# Exercise on films that contain copper: surface energy and mean nearest-neighbour distance

The table below lists the surface energy and mean nearest-neighbour distance of 9 films that contain copper, all calculated with PET-OMat-S in UPET.

```
crystal         crystal structure    film  surface energy (J/m²)  mean nearest-neighbour distance (Å)
HfCuGe(001)                I4/mmm   6.7 Å                   1.53                                 2.68
CuBiTeO(100)               P4/nmm   4.0 Å                   0.25                                 2.29
CuAuSb2(10-10)              P-3m1   3.7 Å                   0.28                                 2.67
NiCu(10-10)                  R-3m   5.7 Å                   2.07                                 2.44
Cu2Pd5(100)                  C2/m  16.4 Å                   1.52                                 2.64
Ni2Cu5(100)                  C2/m  12.4 Å                   1.86                                 2.48
CoCuSn2(10-10)              P-3m1  10.3 Å                   0.93                                 2.55
Co2Cu(001)                   P2/m  12.3 Å                   1.67                                 2.43
CoCu4(100)                   C2/m  11.0 Å                   1.79                                 2.50
```

The surface energy ranges from 0.25 J/m² for CuBiTeO(100) to 2.07 J/m² for NiCu(10-10). For these crystals, the mean nearest-neighbour distance and the surface energy appear to vary independently of each other. HfCuGe(001) (2.68 Å) and CuAuSb2(10-10) (2.67 Å) are close in mean nearest-neighbour distance, yet they stand well apart in surface energy, at 1.53 J/m² and 0.28 J/m².